# The maximum shift of a host atom, outward shift of the neighbours and gap between filled and empty levels of point defects in crystals that contain indium

For 9 point defects in crystals that contain indium, the maximum shift of a host atom, outward shift of the neighbours and gap between filled and empty levels were calculated with PBE using the unnamed plane-wave code, and the results are collected in the table below.

| crystal | crystal structure | defect | max. shift of a host atom (Å) | mean outward shift of neighbours (Å) | gap between filled and empty levels (eV) |
|---|---|---|---|---|---|
| Ga3InO6 | Cm | In-on-Ga antisite (site 2 of 3), cell of 30 atoms | 0.18 | 0.162 | 1.636 |
| YSc2In3N6 | Cm | Y-on-Sc antisite (site 1 of 2), cell of 24 atoms | 0.07 | 0.067 | 1.500 |
| Al2In2AsP3 | Amm2 | As-on-Al antisite (next to 4 P), cell of 32 atoms | 0.17 | 0.135 | 0.502 |
| Ba2YInTe5 | Cmc2_1 | Te-on-In antisite, cell of 36 atoms | 0.19 | 0.127 | 0.330 |
| NaSrIn3P4 | P-43m | P-on-In antisite, cell of 36 atoms | 0.25 | -0.250 | 0.064 |
| YGa9In2N12 | P1 | N vacancy (site 12 of 12), cell of 23 atoms | 0.22 | -0.053 | 0.000 |
| Sc3InN4 | Pmm2 | N vacancy (site 3 of 4), cell of 31 atoms | 0.21 | -0.022 | 0.000 |
| ScInO3 | R32 | Sc vacancy, cell of 39 atoms | 0.32 | 0.229 | 0.000 |
| Al3GaIn2P6 | Cm | P vacancy (site 4 of 4), cell of 35 atoms | 0.46 | -0.201 | 0.000 |

Crystals with a larger gap between filled and empty levels tend to have a smaller maximum shift of a host atom, although the relation is not strict. Compared with the N vacancy in Sc3InN4, the P-on-In antisite in NaSrIn3P4 has the larger gap between filled and empty levels (0.064 eV against 0.000 eV) and nevertheless the larger maximum shift of a host atom (0.25 Å against 0.21 Å), contrary to the tendency.